### Crystals of two elements: Debye temperature, formation energy and longitudinal speed of sound

The table lists Debye temperature, formation energy and longitudinal speed of sound for 6 crystals of two elements. I calculated all values with r2SCAN in GPAW 26.7.0.

| crystal | elastic Debye temperature (K) | formation energy (eV/atom) | longitudinal speed of sound (km/s) |
|---|---|---|---|
| Cd2Ge (antifluorite) | 166.67 | 0.10 | 3.261 |
| GaSb (zinc blende) | 271.02 | −0.25 | 4.277 |
| InSb (zinc blende) | 205.37 | −0.25 | 3.661 |
| AlPt (R-3m) | 302.14 | −0.82 | 4.667 |
| LaTe (CsCl type) | 209.21 | −1.67 | 3.686 |
| MgO (zinc blende) | 617.59 | −2.81 | 8.276 |

Crystals with a higher formation energy mostly have a lower longitudinal speed of sound. One exception: GaSb has a higher formation energy than LaTe, −0.25 eV/atom against −1.67 eV/atom, but its longitudinal speed of sound is higher, 4.277 km/s against 3.686 km/s. Of all entries, Cd2Ge has the highest formation energy (0.10 eV/atom) and MgO the lowest (−2.81 eV/atom).